The table covers 19 crystals that contain scandium. Its columns give the effective electron mass, minimum direct gap and formation energy, computed with PBE in CP2K 2026.2.

| crystal | structure | electron mass (mₑ) | minimum direct gap (eV) | formation energy (eV/atom) |
|---|---|---|---|---|
| ScAlGaInSe6 | Cm | 0.1 | 0.617 | -0.7833 |
| ScGa6InN8 | R-3m | 0.2 | 0.757 | -0.1887 |
| ScInN2 | Cm | 0.3 | 1.474 | -0.7730 |
| ScAl2InN4 | P-42m | 0.3 | 2.502 | -1.0417 |
| YSc2InN4 | P4mm | 0.3 | 0.442 | -1.2646 |
| Y3Sc2GaN6 | P3m1 | 0.3 | 1.017 | -1.4963 |
| ScAlBi2O6 | P-6m2 | 0.3 | 1.508 | -1.9882 |
| Y6ScInN8 | R-3m | 0.3 | 0.895 | -1.5363 |
| ScAl4GaN6 | Cm | 0.3 | 3.413 | -1.2564 |
| ScZn2Al3O8 | Cm | 0.4 | 2.787 | -2.5960 |
| YScAl2O6 | P-3m1 | 0.4 | 4.157 | -3.2168 |
| La3Sc2InN6 | P3m1 | 0.5 | 0.576 | -1.1133 |
| LaYSc2O6 | P4/mmm | 0.5 | 2.518 | -3.1948 |
| Sc4AlGa3N8 | P-4 | 0.8 | 2.685 | -1.1504 |
| ScAlO3 | I4/mcm | 1.2 | 2.782 | -3.0668 |
| LaScTa2O8 | C2 | 1.4 | 3.737 | -3.1830 |
| ScAlO3 | R32 | 1.9 | 4.425 | -3.1834 |
| Sc2HfGeO7 | Cmc2_1 | 2.3 | 1.741 | -2.8170 |
| Sc2HfPbO6 | Pmn2_1 | 2.9 | 3.072 | -2.9949 |

Crystals with a larger effective electron mass tend to have a lower formation energy. The rule is not strict. La3Sc2InN6 is an exception. Its effective electron mass is larger than that of ScAlBi2O6 (0.5 mₑ against 0.3 mₑ). Yet its formation energy is higher: -1.1133 eV/atom against -1.9882 eV/atom. Sc2HfGeO7 and YScAl2O6 also break the pattern. Sc2HfGeO7 has the larger effective electron mass, at 2.3 mₑ against 0.4 mₑ. Yet its formation energy is higher: -2.8170 eV/atom against -3.2168 eV/atom. Of all the crystals here, ScGa6InN8 has the highest formation energy: -0.1887 eV/atom. At the other end sits YScAl2O6, with -3.2168 eV/atom.